**Data for films with (11-20) faces: calculated ionisation energy, band gap and electron affinity**

This table collects calculated ionisation energy, band gap and electron affinity for 12 films with (11-20) faces. The method throughout is HSEsol, and the program is VASP 6.6.1. All structures were first relaxed with LDA. Only then were the listed properties calculated, with a different method.

| crystal | crystal structure | film | ionisation energy (eV) | band gap (eV) | electron affinity (eV) |
|---|---|---|---|---|---|
| NaNbSeS(11-20) | P-6m2 | 8.5 Å | 4.05 | 0.467 | 3.584 |
| ScAlN2(11-20) | R3m | 9.7 Å | 4.94 | 3.098 | 1.841 |
| AlIn2Sb3(11-20) | P3m1 | 9.0 Å | 5.13 | 1.262 | 3.870 |
| TlBiTeSe(11-20) | R3m | 4.3 Å | 5.16 | 1.750 | 3.414 |
| Al2InSb3(11-20) | P3m1 | 8.8 Å | 5.25 | 1.272 | 3.978 |
| Hg2TeSe(11-20) | P3m1 | 8.8 Å | 5.69 | 1.438 | 4.248 |
| MgSnSeS(11-20) | R3m | 3.9 Å | 5.71 | 2.990 | 2.718 |
| Cd2TeSe(11-20) | P3m1 | 6.6 Å | 6.16 | 2.569 | 3.586 |
| BP(11-20) | wurtzite | 6.3 Å | 6.16 | 2.109 | 4.053 |
| CdHgSeS(11-20) | R3m | 8.4 Å | 6.18 | 1.892 | 4.285 |
| Na2YTlF8(11-20) | – | 8 Å, Tl at the surface | 9.21 | 5.417 | 3.789 |
| NaYF4(11-20) | R-3m | 3.8 Å | 9.64 | 8.453 | 1.183 |

The ionisation energy ranges from 4.05 eV for NaNbSeS(11-20) to 9.64 eV for NaYF4(11-20). The ionisation energy and the band gap tend to go together here. Where the ionisation energy is higher, the band gap is mostly larger as well. Hg2TeSe(11-20) and ScAlN2(11-20) show an exception. The ionisation energy is higher for Hg2TeSe(11-20) (5.69 eV, against 4.94 eV for ScAlN2(11-20)), yet the band gap of Hg2TeSe(11-20) is smaller: 1.438 eV against 3.098 eV. CdHgSeS(11-20) and MgSnSeS(11-20) likewise go against the tendency. Of the two, CdHgSeS(11-20) has the higher ionisation energy (6.18 eV, compared with 5.71 eV for MgSnSeS(11-20)), and still its band gap of 1.892 eV is smaller than the 2.990 eV of MgSnSeS(11-20). A mean ionisation energy of 7.63 eV is found for the 3 crystals that contain sodium, against 5.60 eV for all other crystals in the table.